Crystals of space group P3m1 that contain oxygen: band gap and effective hole mass

I ran r2SCAN calculations in the unnamed plane-wave code on 6 crystals of space group P3m1 that contain oxygen, and the table below collects their band gap and effective hole mass. All calculations start from structures relaxed with PBE. The column for mean atomic mass is derived from each formula, not computed.

```json
[
  {"crystal": "MgZn4CdO6", "mean atomic mass (u)": 41.19, "band gap (eV)": 0.760, "hole mass (mₑ)": 0.71},
  {"crystal": "MgZn5O6", "mean atomic mass (u)": 37.27, "band gap (eV)": 1.422, "hole mass (mₑ)": 0.73},
  {"crystal": "MgZnCd4O6", "mean atomic mass (u)": 52.94, "band gap (eV)": 0.496, "hole mass (mₑ)": 0.42},
  {"crystal": "MgZnCd2O4", "mean atomic mass (u)": 47.31, "band gap (eV)": 0.790, "hole mass (mₑ)": 0.55},
  {"crystal": "MgCd5O6", "mean atomic mass (u)": 56.86, "band gap (eV)": 0.352, "hole mass (mₑ)": 0.38},
  {"crystal": "MgZn2Cd3O6", "mean atomic mass (u)": 49.02, "band gap (eV)": 0.638, "hole mass (mₑ)": 0.49}
]
```

The order by mean atomic mass is the exact reverse of the order by effective hole mass for every crystal in the table. MgZn5O6 has the largest effective hole mass here (0.73 mₑ), while MgCd5O6 has the smallest (0.38 mₑ).